For 16 crystals that contain copper, the net spin moments per atom were calculated with revPBE, using SIESTA. The values are given in the table below. All calculations were performed on structures previously relaxed with PBEsol. The mean atomic mass in the table is not a result of the calculations but follows from the formula.

| crystal | net moment per atom (μB) | mean atomic mass (u) |
|---|---|---|
| CoCuO4 (Cmmm) | 0.340 | 31 |
| Co2CuO4 (R3m) | 0.142 | 35 |
| GaInCuO4 (R3m) | 0.000 | 45 |
| Al2Co2Cu (I4/mmm) | 0.487 | 47 |
| CoCuRh4O8 (F-43m) | 0.251 | 47 |
| CuRh2O4 (spinel) | 0.000 | 48 |
| CoNi2Cu (P2/m) | 0.689 | 60 |
| NiCu (CsCl type) | 0.110 | 61 |
| FeCu3 (P4/mmm) | 0.000 | 62 |
| CoCu2 (I4/mmm) | 0.537 | 62 |
| CoCu4 (I4/m) | 0.000 | 63 |
| Mn2CoCuSb2 (P-4m2) | 1.333 | 79 |
| CoCuAgMo (F-43m) | 0.240 | 82 |
| CoCuAg2 (P2/m) | 0.399 | 85 |
| CoCu2Pt3 (P3m1) | 0.382 | 129 |
| CoCuW8Si2 (P422) | 0.041 | 137 |

In this set of crystals, the net spin moment per atom shows no clear dependence on the mean atomic mass. For the 12 crystals that contain cobalt, the mean net spin moment per atom is 0.403 μB. For the remaining crystals it is 0.028 μB.